Calculations with PET-OMat-S, carried out in UPET, yielded the distance to the site's neighbours and substitution energy of the 9 point defects in crystals that contain niobium shown in the table.

| crystal | crystal structure | defect | mean distance to neighbours (Å) | substitution energy (eV) |
|---|---|---|---|---|
| TiNbAl2Ru4 | P4/mmm | Si-doped, cell of 32 atoms | 2.6126 | -0.5 |
| Nb6AsP5 | Cm | Ti-doped, cell of 36 atoms | 2.5586 | -0.3 |
| Ti5Nb | P6/mmm | Zr-doped, cell of 36 atoms | 3.0413 | 0.2 |
| Ti2NbMoSi4 | Pmm2 | Hf-doped, cell of 32 atoms | 2.7873 | 0.3 |
| TiTaNb2C4 | P2/m | W-doped, cell of 32 atoms | 2.1970 | 1.6 |
| NbPt4MoSi6 | Pm | Zn-doped, cell of 24 atoms | 2.5691 | 1.7 |
| Li2TaNbS6 | Pmc2_1 | W-doped, cell of 40 atoms | 2.4272 | 1.7 |
| Ta2NbN3 | P-6 | W-doped, cell of 36 atoms | 2.1620 | 1.9 |
| LiNbO3 | R3c | Rh-doped, cell of 40 atoms | 1.9877 | 7.9 |

In most cases, the substitution energy is lower where the distance to the site's neighbours is larger. One departure is seen for Zr-doped Ti5Nb, whose distance to the site's neighbours of 3.0413 Å is larger than the 2.6126 Å of Si-doped TiNbAl2Ru4, while its substitution energy of 0.2 eV is higher than the -0.5 eV of Si-doped TiNbAl2Ru4. The highest substitution energy in the table is found for Rh-doped LiNbO3 (7.9 eV), the lowest for Si-doped TiNbAl2Ru4 (-0.5 eV).

The energies listed are for neutral defects, the atoms being exchanged with the pure elements.